The table lists elastic constant C11 and Young's modulus for 12 crystals of space group I4/mmm that contain palladium, calculated with PET-OMat-S in UPET.

```
crystal,C11 (GPa),Young's modulus (GPa)
CuPdSn,137.53,93.46
Fe2CoPd,160.56,131.06
Pd3Ru2Si10,163.31,33.96
Ag5Pd3,164.60,95.99
ScPd7As2,179.79,115.35
CoPd2Si6,187.82,83.32
ThAl8Pd4,226.04,164.61
FePd4Pt3,265.68,155.92
Pd3Pt5,296.10,123.95
Al2Ni5Pd,310.99,195.38
Mn2CoNi12Pd,324.21,222.90
Fe2PdPt5,327.19,209.56
```

Where the Young's modulus is higher, the elastic constant C11 is usually higher too. Compare Fe2CoPd and CoPd2Si6: the Young's modulus is higher for Fe2CoPd (131.06 GPa, against 83.32 GPa), but the elastic constant C11 is lower (160.56 GPa, against 187.82 GPa). The tendency also fails for CuPdSn and Pd3Ru2Si10. With 93.46 GPa against 33.96 GPa, CuPdSn has the higher Young's modulus, while its elastic constant C11 is lower: 137.53 GPa against 163.31 GPa.